The following table gives calculated band gaps for 12 crystals that contain hafnium. The calculations used G0W0@PBE and were carried out in ABINIT. Keep in mind that the geometries come from an earlier relaxation with PBE. The mean atomic mass follows from the formula, so it does not depend on the method used.

<table>
<tr><th>crystal</th><th>band gap (eV)</th><th>mean atomic mass (u)</th></tr>
<tr><td>HfNiSi (half-Heusler)</td><td>1.3</td><td>88.4</td></tr>
<tr><td>ZrHfS4 (P-4m2)</td><td>1.5</td><td>66.3</td></tr>
<tr><td>HfPtSi (half-Heusler)</td><td>1.6</td><td>133.9</td></tr>
<tr><td>MgHfO3 (cubic perovskite)</td><td>1.7</td><td>50.2</td></tr>
<tr><td>CaHfSO2 (P4/mmm)</td><td>3.6</td><td>56.5</td></tr>
<tr><td>HfSiO4 (Cmmm)</td><td>3.7</td><td>45.1</td></tr>
<tr><td>HfTiO4 (P-4m2)</td><td>3.9</td><td>48.4</td></tr>
<tr><td>ZrHfO4 (Cmmm)</td><td>5.1</td><td>55.6</td></tr>
<tr><td>HfO2 (fluorite)</td><td>5.3</td><td>70.2</td></tr>
<tr><td>HfO2 (P4_2/mnm)</td><td>5.7</td><td>70.2</td></tr>
<tr><td>HfO2 (rutile)</td><td>5.7</td><td>70.2</td></tr>
<tr><td>ZrHfO4 (P-4m2)</td><td>5.9</td><td>55.6</td></tr>
</table>

There is no clear connection here between mean atomic mass and band gap.